## A table of ionisation energy, electron affinity, minimum direct gap and mean nearest-neighbour distance for films with (001) faces

This table brings together 9 films with (001) faces and their ionisation energy, electron affinity, minimum direct gap and mean nearest-neighbour distance. The numbers come from r2SCAN calculations run in VASP.

<table>
<tr><th>crystal</th><th>crystal structure</th><th>film</th><th>ionisation energy (eV)</th><th>electron affinity (eV)</th><th>minimum direct gap (eV)</th><th>mean nearest-neighbour distance (Å)</th></tr>
<tr><td>NaBF4(001)</td><td>Cmcm</td><td>3.4 Å</td><td>9.618</td><td>1.0</td><td>8.9</td><td>1.5624</td></tr>
<tr><td>BaCl2(001)</td><td>Pnma</td><td>9.4 Å</td><td>7.177</td><td>1.2</td><td>6.0</td><td>3.0570</td></tr>
<tr><td>BiPO4(001)</td><td>Cmcm</td><td>7.2 Å</td><td>7.443</td><td>2.9</td><td>4.6</td><td>1.6640</td></tr>
<tr><td>MgSiO3(001)</td><td>C2/c</td><td>9.8 Å</td><td>6.456</td><td>2.7</td><td>3.9</td><td>1.6787</td></tr>
<tr><td>TiO2(001)</td><td>C2/m</td><td>12.5 Å</td><td>7.217</td><td>4.3</td><td>3.3</td><td>1.8568</td></tr>
<tr><td>MgGeO3(001)</td><td>Pnma</td><td>7.4 Å</td><td>6.990</td><td>4.6</td><td>2.4</td><td>1.8962</td></tr>
<tr><td>RbBSe3(001)</td><td>P2_1/c</td><td>11.9 Å</td><td>4.922</td><td>3.0</td><td>1.9</td><td>2.3219</td></tr>
<tr><td>KHgSe(001)</td><td>C2/m</td><td>21.7 Å</td><td>3.410</td><td>2.4</td><td>1.1</td><td>2.9421</td></tr>
<tr><td>YN(001)</td><td>rock salt</td><td>17.2 Å</td><td>3.341</td><td>2.8</td><td>0.6</td><td>2.3932</td></tr>
</table>

If you sort the crystals by mean nearest-neighbour distance, the ionisation energy generally falls as you go, if not at every single step. Not every crystal fits, though. BaCl2(001) has a larger mean nearest-neighbour distance than RbBSe3(001) (3.0570 Å against 2.3219 Å), yet a higher ionisation energy (7.177 eV against 4.922 eV). No crystal here goes above the mean nearest-neighbour distance of BaCl2(001), which is 3.0570 Å, or below that of NaBF4(001), which is 1.5624 Å.